**Band gap, density and lattice parameter a, computed for crystals of space group P4/mmm that contain fluorine**

This table contains 7 crystals of space group P4/mmm that contain fluorine with their band gap, density and lattice parameter a, calculated with r2SCAN+D3(BJ) in GPAW.

| crystal | band gap (eV) | density (g/cm³) | a (Å) |
|---|---|---|---|
| CsAgF2 | 2.0 | 5.520 | 3.919 |
| CsPbIF2 | 2.4 | 5.266 | 4.993 |
| CsTlF2 | 3.4 | 6.472 | 4.087 |
| Cs2CdCl2F2 | 4.1 | 4.076 | 4.730 |
| K2CdCl2F2 | 4.1 | 2.839 | 4.435 |
| CsNaF2 | 4.7 | 3.688 | 3.959 |
| CsKF2 | 5.8 | 3.733 | 4.047 |

The largest value of lattice parameter a belongs to CsPbIF2 (4.993 Å), the smallest to CsAgF2 (3.919 Å). Band gap and lattice parameter a show no clear relation in this table.